GPAW 26.7.0 calculations at the PBE+D3(BJ) level provide the minimum direct gap and effective electron mass listed here for 7 crystals that contain magnesium. Before these calculations, all structures were relaxed with PBEsol. No calculation is involved in the mean atomic mass, which is taken from the formula.

| crystal | minimum direct gap (eV) | electron mass (mₑ) | mean atomic mass (u) |
|---|---|---|---|
| Mg2HgTe3 (P3m1) | 0.71 | 0.079 | 105.3 |
| MgZnCd2Se4 (Amm2) | 1.09 | 0.101 | 78.8 |
| MgPbS2 (Pmmn) | 1.51 | 0.277 | 73.9 |
| MgZn6HgS8 (P3m1) | 1.16 | 0.194 | 54.6 |
| Mg2SnH2O5 (Imm2) | 2.47 | 0.465 | 24.9 |
| MgSiN2 (R3m) | 1.61 | 0.275 | 20.1 |
| MgSiO3 (R-3c) | 3.91 | 0.373 | 20.1 |

Of all entries, MgSiO3 has the largest minimum direct gap, at 3.91 eV, and Mg2HgTe3 the smallest, at 0.71 eV. In most cases, the crystals whose effective electron mass is larger also have a larger minimum direct gap. Compared with MgSiN2, MgPbS2 has the larger effective electron mass (0.277 mₑ against 0.275 mₑ), yet its minimum direct gap, at 1.51 eV against 1.61 eV, is smaller. As with all such calculations, the results say nothing about whether every crystal here can be made, and some are only on paper.